Band gaps of crystals that contain oxygen

The band gaps of 7 crystals that contain oxygen were computed at the PW91 level with SIESTA 5.4.2. The table below collects the results. Structural relaxation had been done earlier with PBE, and those structures were used as input. Unlike the other columns, the mean atomic mass was obtained from the formula alone.

| crystal | structure | band gap (eV) | mean atomic mass (u) |
|---|---|---|---|
| BaHfTi2O6 | R32 | 0.00 | 51 |
| Zr2HfNbO8 | Amm2 | 0.00 | 48 |
| ZrHfTi2O8 | C222 | 2.18 | 41 |
| HfTi3O8 | Pmmm | 1.76 | 38 |
| TaNbH2O6 | C2/c | 3.58 | 37 |
| GeO2 | P3_121 | 3.13 | 35 |
| ZnBeO2 | P3m1 | 2.25 | 27 |

Crystals with a higher mean atomic mass mostly had a smaller band gap. Against this tendency, the band gap of TaNbH2O6 (3.58 eV) was larger than that of ZnBeO2 (2.25 eV), even though its mean atomic mass was higher (37 u against 27 u).